### Density and volume per atom of elemental crystals

For 7 elemental crystals, the density and volume per atom were calculated with PBEsol+D4 in VASP, and the results are collected in the table.

| crystal | structure | density (g/cm³) | volume per atom (Å³) |
|---|---|---|---|
| Ni | hcp | 9.5 | 10.23 |
| Hf | hcp | 13.9 | 21.32 |
| I | C2/m | 6.0 | 35.30 |
| In | hcp | 7.7 | 24.86 |
| Ir | fcc | 23.0 | 13.88 |
| Au | Pm-3m | 17.1 | 19.14 |
| Sb | Pm-3m | 7.2 | 28.24 |

Among these crystals, the volume per atom is largest for I and smallest for Ni, at 35.30 Å³ and 10.23 Å³ respectively. The density and the volume per atom broadly move in opposite directions: where the density is higher, the volume per atom is mostly smaller.

One counterexample is Au, whose density of 17.1 g/cm³ is higher than that of Ni (9.5 g/cm³), although its volume per atom, 19.14 Å³, is larger than the 10.23 Å³ of Ni. Density equals the mean atomic mass divided by the volume per atom. For Au the mean atomic mass is 197.0 u, against 58.7 u for Ni, and this explains why Au is the denser crystal despite its larger volume per atom.